For 6 crystals that contain oxygen, we calculated the maximum zone-centre phonon frequency without LO shift, minimum optical phonon frequency and mean nearest-neighbour distance with MACE-MPA-0+D3(BJ), using MACE. The results are collected in the following table.

```
crystal    structure  max. phonon at Γ, no LO shift (cm⁻¹)  min. optical phonon at Γ (cm⁻¹)  mean nearest-neighbour distance (Å)
La2ZnO4       I4/mmm                                645.34                            35.52                               2.1378
KLaRu2O6        Amm2                                606.16                            94.39                               2.1146
MgZn2CdO4       Amm2                                565.05                            38.59                               2.0003
AlBiO3           R-3                                661.74                           102.04                               1.9470
Zn2SiSnO6         R3                                676.80                           117.62                               1.8855
ZnCdH4O4        P2/m                               3715.26                            42.83                               1.2216
```

The mean nearest-neighbour distance is largest for La2ZnO4 (2.1378 Å) and smallest for ZnCdH4O4 (1.2216 Å). Crystals with a larger mean nearest-neighbour distance mostly have a lower maximum zone-centre phonon frequency without LO shift. An exception: La2ZnO4 has a mean nearest-neighbour distance of 2.1378 Å and MgZn2CdO4 one of 2.0003 Å, so the mean nearest-neighbour distance of La2ZnO4 is larger. Even so, the maximum zone-centre phonon frequency without LO shift of La2ZnO4 (645.34 cm⁻¹) is higher than that of MgZn2CdO4 (565.05 cm⁻¹).